For 8 crystals of space group Cm I calculated the net spin moment per atom and band gap on the k-point mesh with r2SCAN in VASP 6.6.1. The results are in the table that follows. Before these calculations, all structures had been relaxed with PBE+U. A gap below 0.1 eV counts as zero. Mean atomic mass is fixed by the formula, so it is not a result of these calculations.

\begin{tabular}{lrrr}
\hline
crystal & mean atomic mass (u) & net moment per atom (μB) & gap on the k-point mesh (eV) \\
\hline
VAg4F7 & 51.28 & 0.16 & 0.0 \\
Co5RuO8 & 37.41 & 0.06 & 0.0 \\
Ba3CaMn4F16 & 40.66 & 0.00 & 2.9 \\
KV4Bi5O18 & 56.28 & 0.00 & 1.6 \\
Li4Mn5Ni3O16 & 26.23 & 0.68 & 0.0 \\
Ni5ReO8 & 43.40 & 0.07 & 0.2 \\
Sr5MnCo2O10 & 42.83 & 0.60 & 0.0 \\
SrFeNiO4 & 38.02 & 0.00 & 1.2 \\
\hline
\end{tabular}

Sorting the table by net spin moment per atom puts most crystals in roughly the reverse order by band gap on the k-point mesh, so a larger net spin moment per atom usually means a smaller band gap on the k-point mesh. One exception is Ni5ReO8: its net spin moment per atom is larger than that of Co5RuO8 (0.07 μB against 0.06 μB), yet its band gap on the k-point mesh is larger (0.2 eV against 0.0 eV).